For this exercise, 11 point defects in crystals that contain oxygen were calculated with SCAN in VASP, and the table gives their maximum atomic spin moment and maximum gap near the Fermi level. Before these calculations, the structures were relaxed with a different method, r2SCAN.

| crystal | crystal structure | defect | max. spin moment of an atom (μB) | max. gap near the Fermi level (eV) |
|---|---|---|---|---|
| LiNbO3 | R3c | 7.14% Te | 0.2 | 2.290 |
| Al2O3 | R-3 | Al vacancy (site 1 of 3), cell of 39 atoms | 0.3 | 6.339 |
| ZrO2 | P4_2/nmc | Ta-doped, cell of 24 atoms | 0.7 | 3.921 |
| TiO2 | rutile | 12.5% Br | 0.4 | 0.928 |
| SiO2 | C2 | 6.25% N | 0.6 | 3.930 |
| SnSiO4 | P-42_1m | Si vacancy, cell of 23 atoms | 0.6 | 2.098 |
| SiCO4 | P2_1 | Ga-doped, cell of 24 atoms | 0.5 | 5.059 |
| BeO | P4_2/mnm | Ga-doped, cell of 32 atoms | 0.4 | 4.893 |
| Ag2ReTcO8 | I-4 | Ag vacancy (site 1 of 2), cell of 23 atoms | 0.2 | 2.015 |
| Sc2Si2O7 | C2/m | Sc vacancy, cell of 32 atoms | 0.6 | 4.258 |
| GeSnO4 | Cmmm | Ge vacancy, cell of 23 atoms | 0.5 | 1.502 |

The maximum gap near the Fermi level ranges from 0.928 eV for TiO2 with 12.5% Br up to 6.339 eV for the Al vacancy in Al2O3. Comparing the maximum gap near the Fermi level and the maximum atomic spin moment column, we find no clear trend between them.